The maximum zone-centre phonon frequency without LO shift, elastic constant C33 and Young's modulus given here for 20 crystals that contain cadmium are calculated values, obtained with SevenNet-0 in SevenNet 0.13.0.

| crystal | max. phonon at Γ, no LO shift (cm⁻¹) | C33 (GPa) | Young's modulus (GPa) |
|---|---|---|---|
| Mg4ZnCdO6 (P-3m1) | 584 | 281 | 177.3 |
| HfCd2SnO6 (R3) | 690 | 188 | 176.2 |
| Mg5Cd2O7 (I4/mmm) | 574 | 210 | 168.1 |
| Cd2Fe6CN (P4/mmm) | 550 | 300 | 166.8 |
| Cd2SiGeO6 (R3) | 701 | 210 | 127.5 |
| Sc2Zn2CdO6 (R3m) | 609 | 211 | 108.8 |
| Zn2Ga2CdO6 (R3m) | 618 | 256 | 94.0 |
| CdPbO3 (R-3) | 499 | 127 | 91.8 |
| Mg6Cd2CN (P4/mmm) | 531 | 99 | 70.0 |
| LiMg2Cd3O8 (R3m) | 510 | 109 | 66.0 |
| MgZn5Cd2S8 (P3m1) | 333 | 109 | 62.5 |
| MgZn2CdS4 (P3m1) | 332 | 102 | 59.5 |
| MgCd2NiO4 (P3m1) | 502 | 110 | 57.8 |
| MgZnCd2S4 (R3m) | 337 | 98 | 52.2 |
| Mg5Cd3S8 (P-4) | 343 | 69 | 52.0 |
| ZnCd2HgS4 (P3m1) | 290 | 91 | 43.5 |
| Li2CdSnS4 (I-42m) | 319 | 41 | 39.5 |
| Mg2Cd3SeS4 (R3m) | 335 | 81 | 37.4 |
| MgCdCu2O4 (P3m1) | 464 | 162 | 35.2 |
| Mg2ZnCd2Te5 (R3m) | 253 | 59 | 31.1 |

Values of elastic constant C33 extend from 41 GPa, calculated for Li2CdSnS4, up to 300 GPa, calculated for Cd2Fe6CN. In most cases, the elastic constant C33 is higher where the maximum zone-centre phonon frequency without LO shift is higher. The tendency is not followed by HfCd2SnO6 and Cd2Fe6CN. Although the maximum zone-centre phonon frequency without LO shift of HfCd2SnO6 is higher (690 cm⁻¹ against 550 cm⁻¹), its elastic constant C33 is lower than that of Cd2Fe6CN (188 GPa against 300 GPa). Averaged over the 7 crystals that contain sulfur, the elastic constant C33 is 84 GPa, compared with 179 GPa for the rest of the table.